Calculations with PBE+D3(BJ) in VASP supplied the change in volume per atom and distance to the site's neighbours shown for the 10 antimony-doped crystals that contain sulfur in this table.

| crystal | crystal structure | defect | change in volume (%) | mean distance to neighbours (Å) |
|---|---|---|---|---|
| Ga2SeS | P3m1 | Sb-doped, cell of 48 atoms | 0.0 | 2.5887 |
| ZrHfTi2S8 | P2/m | Sb-doped, cell of 24 atoms | 3.5 | 2.5621 |
| MoSnS4 | P-6m2 | Sb-doped, cell of 24 atoms | 0.3 | 2.5873 |
| Pd3P2S8 | P-3m1 | Sb-doped, cell of 26 atoms | 2.8 | 2.4068 |
| Sn4Se7S | P3m1 | Sb-doped, cell of 36 atoms | -0.7 | 2.9509 |
| Hf4Se7S | Cm | Sb-doped, cell of 24 atoms | 0.1 | 2.9299 |
| ZrSeS | P3m1 | Sb-doped, cell of 27 atoms | -0.4 | 2.9614 |
| SnSeS | P3m1 | Sb-doped, cell of 24 atoms | -0.1 | 2.6646 |
| TiSnS4 | P-3m1 | Sb-doped, cell of 24 atoms | 3.1 | 2.5699 |
| Ga3InSe3S | P3m1 | Sb-doped, cell of 32 atoms | 0.4 | 2.5825 |

There is a broad tendency for the distance to the site's neighbours to move opposite to the change in volume per atom, so that a larger change in volume per atom mostly comes with a smaller distance to the site's neighbours. Among the crystals that break the pattern are Sb-doped ZrHfTi2S8 and Sb-doped Pd3P2S8, where a larger change in volume per atom for Sb-doped ZrHfTi2S8 (3.5 % against 2.8 %) goes with a larger distance to the site's neighbours (2.5621 Å against 2.4068 Å). A mean change in volume per atom of -0.1 % is found for the 6 crystals that contain selenium, compared with 2.4 % for all other entries.